# Table: c-axis product of resistivity and mean free path, elastic constant C11, shear modulus and basal-plane Drude plasma energy of crystals that contain silver

Below are 15 crystals that contain silver with their c-axis product of resistivity and mean free path, elastic constant C11, shear modulus and basal-plane Drude plasma energy. All values were calculated with r2SCAN in the unnamed plane-wave code.

| crystal | c-axis product of resistivity and mean free path (×10⁻¹⁶ Ω m²) | C11 (GPa) | shear modulus (GPa) | basal-plane Drude plasma energy (eV) |
|---|---|---|---|---|
| AgRu3 (P4/mmm) | 9.7 | 428.67 | 107 | 7.73 |
| AgIr2W (P4/mmm) | 9.6 | 432.25 | 99 | 7.77 |
| AgRhRu2 (P3m1) | 11.8 | 443.83 | 97 | 7.60 |
| NiAgRu2 (P4/mmm) | 8.0 | 330.45 | 80 | 7.10 |
| Al3CoAg (P3m1) | 28.1 | 224.43 | 77 | 5.04 |
| TiAl2Ag (P4/mmm) | 10.1 | 192.50 | 67 | 4.16 |
| CuAgRu (P3m1) | 12.4 | 295.38 | 56 | 6.83 |
| YAg2B2C (I4/mmm) | 16.1 | 204.28 | 53 | 4.96 |
| NiCu2Ag (I4/mmm) | 8.0 | 191.38 | 48 | 5.67 |
| Cu2AgRh (P4/mmm) | 8.0 | 284.18 | 45 | 5.99 |
| AlCu2Ag (P-3m1) | 12.3 | 177.25 | 44 | 7.21 |
| NiAgSn2 (P-3m1) | 16.5 | 133.96 | 37 | 7.14 |
| AlAg (NiAs type) | 11.6 | 139.50 | 33 | 7.25 |
| AlAg (R-3m) | 12.5 | 136.00 | 28 | 8.47 |
| AgPdSnSb (P3m1) | 16.8 | 107.89 | 23 | 6.73 |

The elastic constant C11 is highest for AgRhRu2, at 443.83 GPa, and lowest for AgPdSnSb, at 107.89 GPa. If you compare two crystals, the one with the higher elastic constant C11 usually has the higher shear modulus as well.

Cu2AgRh goes against this: its elastic constant C11 is higher than that of TiAl2Ag (284.18 GPa against 192.50 GPa), yet its shear modulus is lower (45 GPa against 67 GPa). Averaged over the 4 crystals that contain ruthenium, the elastic constant C11 is 374.58 GPa. For the others it is 202.15 GPa.